### Elastic constants C11 for crystals that contain aluminium

We calculated the elastic constants C11 of 9 crystals that contain aluminium. The method was SevenNet-l3i5, and the program was SevenNet. The results are in the table. We did not calculate the mean atomic mass. We read it off the chemical formula.

| crystal | mean atomic mass (u) | C11 (GPa) |
|---|---|---|
| LaAl2Pb2 (P-3m1) | 121 | 71 |
| AlInSe3 (R32) | 76 | 99 |
| AlGaSbAs (P3m1) | 73 | 88 |
| TiAlBi2O6 (R3) | 59 | 181 |
| Al4GaBi3O12 (R3) | 50 | 291 |
| AlNi (CsCl type) | 43 | 191 |
| AlGa4N5 (R-3m) | 38 | 418 |
| Al4AsP3 (R3m) | 34 | 145 |
| Sc2AlN3 (I4/mmm) | 26 | 410 |

Elastic constant C11 and mean atomic mass tended to move in opposite directions. A higher elastic constant C11 usually came with a lower mean atomic mass. Al4GaBi3O12 went against this. Its elastic constant C11 was higher than that of Al4AsP3 (291 GPa against 145 GPa). Yet its mean atomic mass was higher: 50 u against 34 u. The highest elastic constant C11 belonged to AlGa4N5. It came to 418 GPa. The lowest belonged to LaAl2Pb2, at 71 GPa.